This table covers 12 films that contain phosphorus. For each, it gives the work function, surface energy and band gap, calculated with r2SCAN in the unnamed code.

\begin{tabular}{lrrrrr}
\hline
crystal & crystal structure & film & work function (eV) & surface energy (J/m²) & band gap (eV) \\
\hline
NbPSe(001) & Immm & 12.4 Å & 5.14 & 1.051 & 0.00 \\
LaNi2P2(100) & I4/mmm & 5.9 Å & 3.81 & 1.396 & 0.00 \\
TaNbP2(100) & Imm2 & 8.3 Å & 4.72 & 2.899 & 0.00 \\
Au2PbP2(110) & Cmcm & 12.7 Å & 4.59 & 0.442 & 0.00 \\
Cu2PS4(100) & I-42m & 13.3 Å & 6.02 & 0.328 & 0.00 \\
MoP(11-20) & NiAs type & 12.9 Å & 4.59 & 1.778 & 0.00 \\
NbNi4P2(001) & P4\_2/mnm & 7.0 Å & 4.73 & 2.188 & 0.00 \\
TaNbAsP(100) & Imm2 & 5.1 Å & 4.71 & 2.570 & 0.00 \\
In3AsP2(110) & P4mm & 11.3 Å & 4.36 & 0.390 & 0.00 \\
Nb2AsP(010) & Imm2 & 15.3 Å & 4.61 & 2.628 & 0.00 \\
ScAl2GaP4(110) & P4/mmm & 5.2 Å & 4.76 & 0.505 & 0.00 \\
NbP(110) & I4\_1md & 4.7 Å & 4.61 & 2.086 & 0.00 \\
\hline
\end{tabular}

Here, knowing the work function says little about the surface energy.